**Calculated values of band gap, lattice parameter b, mean nearest-neighbour distance and lattice parameter c for crystals of space group C222 that contain oxygen**

Using the unnamed code, r2SCAN+rVV10 calculations were carried out for 7 crystals of space group C222 that contain oxygen. The table holds their calculated band gap, lattice parameter b, mean nearest-neighbour distance and lattice parameter c.

<table>
<tr><th>crystal</th><th>band gap (eV)</th><th>b (Å)</th><th>mean nearest-neighbour distance (Å)</th><th>c (Å)</th></tr>
<tr><td>Ge2SnO6</td><td>3.280</td><td>9.750</td><td>1.75</td><td>6.12</td></tr>
<tr><td>TiGe2O6</td><td>4.753</td><td>9.690</td><td>1.74</td><td>6.03</td></tr>
<tr><td>ZrSi2O6</td><td>5.467</td><td>9.883</td><td>1.65</td><td>5.99</td></tr>
<tr><td>Si2SnO6</td><td>3.957</td><td>9.485</td><td>1.64</td><td>5.85</td></tr>
<tr><td>Si2GeO6</td><td>5.360</td><td>8.986</td><td>1.62</td><td>5.64</td></tr>
<tr><td>Ge2CO6</td><td>4.265</td><td>8.470</td><td>1.53</td><td>5.48</td></tr>
<tr><td>ZrTi3O8</td><td>2.649</td><td>9.864</td><td>1.94</td><td>5.42</td></tr>
</table>

Of all entries, ZrTi3O8 gave the largest mean nearest-neighbour distance (1.94 Å) and Ge2CO6 the smallest (1.53 Å). A larger mean nearest-neighbour distance tended to go with a larger lattice parameter b. Against this, Ge2SnO6 had a larger mean nearest-neighbour distance than ZrSi2O6 (1.75 Å and 1.65 Å), while its lattice parameter b was smaller (9.750 Å and 9.883 Å).